The table below lists the density, band gap and volume per atom of 12 crystals of space group Cmc2_1, calculated at the r2SCAN+rVV10 level with the unnamed code. The mean atomic mass is not a calculated result but follows directly from the chemical formula.

```
crystal     density (g/cm³)  band gap (eV)  volume per atom (Å³)  mean atomic mass (u)
Cu2SiS3                 4.0          1.518                  17.2                    42
Al2GaAs3                4.3          1.635                  22.7                    58
Hf3CoNiSi3             10.3          0.000                  14.9                    92
CrH2O2                  3.2          1.162                   8.9                    17
TaAlO4                  6.4          3.789                  11.7                    45
SnPbO2                  8.3          1.787                  17.9                    89
AlIn2N3                 6.1          0.937                  13.6                    50
MoP2                    6.0          0.000                  14.7                    53
BaZnF4                  5.3          5.379                  14.5                    46
NbAlO4                  4.3          3.427                  11.8                    31
ZnPbF4                  7.1          4.988                  13.6                    58
NaGe2N3                 4.8          3.103                  12.1                    35
```

The volume per atom and the mean atomic mass tend to increase together, so that crystals whose volume per atom is larger mostly show a higher mean atomic mass. For Cu2SiS3 and ZnPbF4 the tendency does not hold. With 17.2 Å³, the volume per atom of Cu2SiS3 is larger than the 13.6 Å³ of ZnPbF4, yet its mean atomic mass, 42 u, is lower than 58 u. The volume per atom ranges from 8.9 Å³ for CrH2O2 to 22.7 Å³ for Al2GaAs3.